### Minimum direct gap, refractive index and maximum zone-centre phonon frequency without LO shift: results for crystals of space group Cmc2_1

Calculations with PBE in the unnamed plane-wave code gave minimum direct gap, refractive index and maximum zone-centre phonon frequency without LO shift for 6 crystals of space group Cmc2_1, as tabulated below.

```
crystal  minimum direct gap (eV)  long-wavelength refractive index  max. phonon at Γ, no LO shift (cm⁻¹)
Sc3BN4                     1.321                             2.832                               1013.63
NaGe2N3                    2.447                             2.275                                865.73
Al3BN4                     3.890                             2.187                                841.58
SrMgH4                     3.290                             2.030                               1368.77
SrMgCl4                    4.945                             1.713                                300.53
SrMgF4                     6.768                             1.466                                479.46
```

The table shows a tendency for maximum zone-centre phonon frequency without LO shift to be lower where minimum direct gap is larger. SrMgH4 and Sc3BN4 do not fit this pattern. Minimum direct gap is larger for SrMgH4 (3.290 eV against 1.321 eV), while its maximum zone-centre phonon frequency without LO shift is higher (1368.77 cm⁻¹ against 1013.63 cm⁻¹). Maximum zone-centre phonon frequency without LO shift is highest for SrMgH4 (1368.77 cm⁻¹) and lowest for SrMgCl4 (300.53 cm⁻¹).